## Calculated band gap and formation energy of crystals that contain sodium

Below are 8 crystals that contain sodium. For each, the band gap and formation energy were calculated. The calculations used PBEsol in SIESTA.

| crystal | structure | band gap (eV) | formation energy (eV/atom) |
|---|---|---|---|
| NaMgF3 | cubic perovskite | 5.9 | −3.3030 |
| Na2AlBC2 | P-6m2 | 0.0 | 0.3950 |
| Na5LiS3 | Imm2 | 2.6 | −1.2044 |
| NaGaTe2 | P4/mmm | 0.0 | −0.3231 |
| NaNiSe2 | C2/c | 0.0 | −0.4542 |
| NaGa2CdPd | P4/nmm | 0.0 | −0.2239 |
| NaTaO3 | P4/mbm | 2.2 | −2.8123 |
| KNaTe | P4/nmm | 2.0 | −1.0486 |

The formation energy tends to fall as the band gap rises. It is mostly lower where the band gap is larger. Check Na5LiS3 and NaTaO3 for yourself. Na5LiS3 has the larger band gap (2.6 eV, against 2.2 eV for NaTaO3), yet its formation energy (−1.2044 eV/atom) is higher than that of NaTaO3 (−2.8123 eV/atom).